Calculated longitudinal speed of sound, Debye temperature and Poisson's ratio of crystals of three elements

Using the unnamed code, r2SCAN calculations were carried out for 11 crystals of three elements. The table holds their calculated longitudinal speed of sound, Debye temperature and Poisson's ratio. Unlike the other columns, the mean atomic mass came from the formula rather than from the calculations.

| crystal | mean atomic mass (u) | longitudinal speed of sound (km/s) | elastic Debye temperature (K) | Poisson's ratio |
|---|---|---|---|---|
| CdHg2Se3 (P3m1) | 125.08 | 3.119 | 151.8 | 0.3752 |
| ZrAu7Pt (Imm2) | 185.01 | 3.182 | 133.2 | 0.4422 |
| Mg2Cd3Se5 (I-4m2) | 78.07 | 3.930 | 205.5 | 0.3561 |
| Ta6AlNi (Pm-3) | 146.42 | 4.689 | 323.0 | 0.3046 |
| BaSrO2 (P-3m1) | 64.24 | 4.809 | 322.3 | 0.2996 |
| Ti3SnC (Pm-3m) | 54.86 | 5.617 | 268.3 | 0.4306 |
| Ti2Co3Ir3 (R-3m) | 106.15 | 5.920 | 471.2 | 0.2666 |
| V2FeW (Heusler) | 85.39 | 6.149 | 471.6 | 0.2911 |
| GaInN2 (P-4m2) | 53.14 | 6.366 | 479.1 | 0.2972 |
| V2NiS4 (C2/m) | 41.26 | 6.381 | 494.8 | 0.2534 |
| Hf3TiO8 (Immm) | 59.28 | 6.741 | 528.8 | 0.2933 |

Of all entries, Hf3TiO8 gave the highest longitudinal speed of sound (6.741 km/s) and CdHg2Se3 the lowest (3.119 km/s). Where the Debye temperature was higher, the longitudinal speed of sound was usually higher too.

Ta6AlNi and Ti3SnC went against this tendency. Ta6AlNi had the higher Debye temperature (323.0 K against 268.3 K), yet its longitudinal speed of sound (4.689 km/s) was lower than that of Ti3SnC (5.617 km/s). Averaged over the 3 crystals that contain titanium, the longitudinal speed of sound was 6.093 km/s, against 4.828 km/s for the rest.